For 7 crystals of space group Cm, the effective electron mass, volume per atom and effective hole mass were calculated with rev-vdW-DF2 in Quantum ESPRESSO and collected in the table below.

```json
[
  {"crystal": "Ge4Te2SeS", "electron mass (mₑ)": 0.2, "volume per atom (Å³)": 25.24, "hole mass (mₑ)": 0.3},
  {"crystal": "Ge7SnSe8", "electron mass (mₑ)": 0.2, "volume per atom (Å³)": 24.06, "hole mass (mₑ)": 0.4},
  {"crystal": "GaInS2", "electron mass (mₑ)": 0.3, "volume per atom (Å³)": 22.15, "hole mass (mₑ)": 0.4},
  {"crystal": "Ge4TeSeS2", "electron mass (mₑ)": 0.2, "volume per atom (Å³)": 23.57, "hole mass (mₑ)": 0.5},
  {"crystal": "WMoTe2S2", "electron mass (mₑ)": 0.6, "volume per atom (Å³)": 22.30, "hole mass (mₑ)": 1.5},
  {"crystal": "CdSn3O4", "electron mass (mₑ)": 0.4, "volume per atom (Å³)": 16.61, "hole mass (mₑ)": 1.6},
  {"crystal": "MgSn3O4", "electron mass (mₑ)": 0.4, "volume per atom (Å³)": 15.95, "hole mass (mₑ)": 2.2}
]
```

The crystals with the larger effective hole mass generally had the smaller volume per atom. Compared with GaInS2, Ge4TeSeS2 had a larger effective hole mass, 0.5 mₑ against 0.4 mₑ, but a larger volume per atom, 23.57 Å³ against 22.15 Å³, contrary to the tendency. The largest volume per atom was calculated for Ge4Te2SeS, at 25.24 Å³, and the smallest volume per atom for MgSn3O4, at 15.95 Å³.